Table of distance to the site's neighbours and gap between filled and empty levels for point defects in crystals that contain tantalum

The table below lists the distance to the site's neighbours and gap between filled and empty levels of 13 point defects in crystals that contain tantalum, all calculated with r2SCAN in the unnamed plane-wave code.

| crystal | crystal structure | defect | mean distance to neighbours (Å) | gap between filled and empty levels (eV) |
|---|---|---|---|---|
| LuYTa2O8 | C2 | 6.25% N | 1.993 | 1.242 |
| Ba5Ta4O15 | P-3m1 | As-doped, cell of 24 atoms | 2.534 | 0.000 |
| LaTaO4 | Cmc2_1 | Hf-doped, cell of 24 atoms | 2.522 | 0.000 |
| Ca2Ta2O7 | Fd-3m | S-doped, cell of 44 atoms | 2.337 | 2.214 |
| TaNbO5 | Pm | N-doped, cell of 28 atoms | 1.988 | 1.317 |
| TaNb2N3 | Cm | 16.7% W | 2.199 | 0.000 |
| Ba2LaTaO6 | R-3 | N-doped, cell of 30 atoms | 2.074 | 1.046 |
| LiTaO3 | R3c | 12.5% Te | 2.035 | 0.000 |
| CaTa4O11 | P6_322 | V-doped, cell of 32 atoms | 1.920 | 2.438 |
| TaP | I4_1md | As-doped, cell of 36 atoms | 2.578 | 0.000 |
| KLiTaNbO6 | R3 | Ba-doped, cell of 40 atoms | 2.812 | 0.000 |
| Ta4As3P | C2 | 16.7% Ge | 2.630 | 0.000 |
| TaNbP2 | Imm2 | S-doped, cell of 36 atoms | 2.537 | 0.000 |

A larger gap between filled and empty levels tends to go with a smaller distance to the site's neighbours, although not in every case. Comparing S-doped Ca2Ta2O7 and LiTaO3 with 12.5% Te shows an exception. The gap between filled and empty levels is larger for S-doped Ca2Ta2O7 (2.214 eV) than for LiTaO3 with 12.5% Te (0.000 eV). The distance to the site's neighbours, however, is larger for S-doped Ca2Ta2O7 (2.337 Å) than for LiTaO3 with 12.5% Te (2.035 Å). Of the crystals in the table, 3 contain phosphorus. Their mean distance to the site's neighbours is 2.582 Å, while that of the others is 2.241 Å.